### Computed longitudinal speed of sound and elastic constant C33 for crystals of space group P3m1

Here we collect longitudinal speed of sound and elastic constant C33 of 17 crystals of space group P3m1, each value calculated with PET-OMat-S using UPET.

```json
[
  {"crystal": "InAuPdSb", "longitudinal speed of sound (km/s)": 3.183, "C33 (GPa)": 138},
  {"crystal": "CdHgSeS", "longitudinal speed of sound (km/s)": 3.282, "C33 (GPa)": 80},
  {"crystal": "InAuPd2", "longitudinal speed of sound (km/s)": 3.452, "C33 (GPa)": 198},
  {"crystal": "CuRhSbAs", "longitudinal speed of sound (km/s)": 3.906, "C33 (GPa)": 172},
  {"crystal": "Co5NiAg6", "longitudinal speed of sound (km/s)": 4.304, "C33 (GPa)": 194},
  {"crystal": "Ga2InAs3", "longitudinal speed of sound (km/s)": 4.316, "C33 (GPa)": 112},
  {"crystal": "AlNiPt", "longitudinal speed of sound (km/s)": 4.700, "C33 (GPa)": 334},
  {"crystal": "Mg3Cu3SeS5", "longitudinal speed of sound (km/s)": 4.884, "C33 (GPa)": 99},
  {"crystal": "TiTa3N2", "longitudinal speed of sound (km/s)": 5.256, "C33 (GPa)": 400},
  {"crystal": "AlCoCu2", "longitudinal speed of sound (km/s)": 5.392, "C33 (GPa)": 250},
  {"crystal": "Ni7Si2Ge2", "longitudinal speed of sound (km/s)": 5.466, "C33 (GPa)": 257},
  {"crystal": "CoNiCu", "longitudinal speed of sound (km/s)": 5.553, "C33 (GPa)": 319},
  {"crystal": "Al3NiPt", "longitudinal speed of sound (km/s)": 5.726, "C33 (GPa)": 288},
  {"crystal": "HfTi3Al2C2", "longitudinal speed of sound (km/s)": 6.916, "C33 (GPa)": 277},
  {"crystal": "Cr2WMoN4", "longitudinal speed of sound (km/s)": 7.392, "C33 (GPa)": 700},
  {"crystal": "GaB2PN2", "longitudinal speed of sound (km/s)": 7.734, "C33 (GPa)": 473},
  {"crystal": "InB2N3", "longitudinal speed of sound (km/s)": 7.852, "C33 (GPa)": 613}
]
```

The elastic constant C33 and the longitudinal speed of sound tend to rise together here: a higher elastic constant C33 usually comes with a higher longitudinal speed of sound. Not every pair follows the pattern. For InAuPd2 and Mg3Cu3SeS5, the elastic constants C33 are 198 GPa and 99 GPa, so InAuPd2 has the higher elastic constant C33, yet the longitudinal speeds of sound are 3.452 km/s and 4.884 km/s, and the longitudinal speed of sound of InAuPd2 is the lower one. The 4 crystals that contain nitrogen have a mean longitudinal speed of sound of 7.059 km/s. The others average 4.698 km/s.